What follows is a set of 7 crystals of space group C2/m that contain nitrogen, with the density, shear modulus, bulk modulus and minimum optical phonon frequency of each worked out by calculation with PET-OMAD-S in UPET.

```
crystal   density (g/cm³)  shear modulus (GPa)  bulk modulus (GPa)  min. optical phonon at Γ (cm⁻¹)
Sc5Al2N7            4.306                155.9               211.1                            145.4
Sc5Ga2N7            5.138                130.8               204.1                            112.3
Sc7InN8             4.967                144.8               196.8                            142.7
Sc5In2N7            5.674                122.2               191.4                            113.3
Y2Sc5N7             4.927                145.2               187.7                            155.4
Y2Sc3N5             5.110                137.5               177.2                            156.2
CaMgC2N4            2.402                 23.4                84.8                            168.1
```

For density, Sc5In2N7 sits at the upper end of the table with 5.674 g/cm³ and CaMgC2N4 at the lower end with 2.402 g/cm³. A higher density tends to go with a lower minimum optical phonon frequency in this table. One pair that breaks the pattern is Y2Sc3N5 and Sc5Al2N7. Although Y2Sc3N5 has a higher density (5.110 g/cm³, compared with 4.306 g/cm³ for Sc5Al2N7), its minimum optical phonon frequency is higher (156.2 cm⁻¹, compared with 145.4 cm⁻¹).